For 11 films with (100) faces, the maximum atomic spin moment and work function were calculated with LDA in VASP 6.6.1, and the results are collected below.

| crystal | crystal structure | film | max. spin moment of an atom (μB) | work function (eV) |
|---|---|---|---|---|
| CrCoAs(100) | P4/nmm | 8.8 Å | 2.72 | 4.8 |
| Mn2SO3(100) | – | 9 Å, S at the surface | 2.64 | 6.0 |
| MnO2(100) | – | 9 Å, O at the surface | 2.62 | 6.7 |
| Mn2SeO3(100) | – | 9 Å, Se at the surface | 2.58 | 5.4 |
| Mn3P2Te(100) | – | 8 Å, Te at the surface | 2.34 | 4.7 |
| Co3Pd4(100) | C2/m | 15.7 Å | 1.91 | 5.1 |
| CoRh(100) | Pmmn | 9.1 Å | 1.71 | 5.0 |
| FeCoNi(100) | C2/m | 11.9 Å | 1.69 | 5.4 |
| TiBrCl(100) | P4/nmm | 8.8 Å | 1.60 | 4.5 |
| Ni5Pd2(100) | C2/m | 4.2 Å | 0.75 | 5.2 |
| TiVO4(100) | Cmmm | 6.4 Å | 0.74 | 5.7 |

Knowing the maximum atomic spin moment of one of these crystals tells us little about its work function. Averaged over the 4 crystals that contain manganese, the maximum atomic spin moment comes to 2.54 μB. For the remaining crystals the mean is 1.59 μB.